## Films with (11-20) faces: ionisation energy, electron affinity and minimum direct gap

For 6 films with (11-20) faces, the ionisation energy, electron affinity and minimum direct gap given below were calculated with HSE03 using the unnamed code. All structures are those obtained by prior relaxation with PBE.

```json
[
  {"crystal": "InBPN(11-20)", "crystal structure": "P3m1", "film": "8.4 Å", "ionisation energy (eV)": 5.08, "electron affinity (eV)": 4.15, "minimum direct gap (eV)": 0.92},
  {"crystal": "GaInAs2(11-20)", "crystal structure": "P3m1", "film": "10.5 Å", "ionisation energy (eV)": 5.29, "electron affinity (eV)": 3.99, "minimum direct gap (eV)": 1.30},
  {"crystal": "Mg3HgSeS3(11-20)", "crystal structure": "P3m1", "film": "10.3 Å", "ionisation energy (eV)": 6.37, "electron affinity (eV)": 3.82, "minimum direct gap (eV)": 2.56},
  {"crystal": "ZnAlInO4(11-20)", "crystal structure": "R3m", "film": "4.9 Å", "ionisation energy (eV)": 6.45, "electron affinity (eV)": 4.04, "minimum direct gap (eV)": 2.46},
  {"crystal": "Ga5As2P3(11-20)", "crystal structure": "R3m", "film": "7.9 Å", "ionisation energy (eV)": 5.55, "electron affinity (eV)": 3.86, "minimum direct gap (eV)": 2.18},
  {"crystal": "MgZn3O4(11-20)", "crystal structure": "R-3m", "film": "6.1 Å", "ionisation energy (eV)": 5.75, "electron affinity (eV)": 4.01, "minimum direct gap (eV)": 1.74}
]
```

- The ionisation energy ranges from 5.08 eV for InBPN(11-20) to 6.45 eV for ZnAlInO4(11-20).
- In most cases the ionisation energy is higher where the minimum direct gap is larger.
- Although the minimum direct gap of Mg3HgSeS3(11-20) is larger than that of ZnAlInO4(11-20) (2.56 eV against 2.46 eV), its ionisation energy is lower (6.37 eV against 6.45 eV).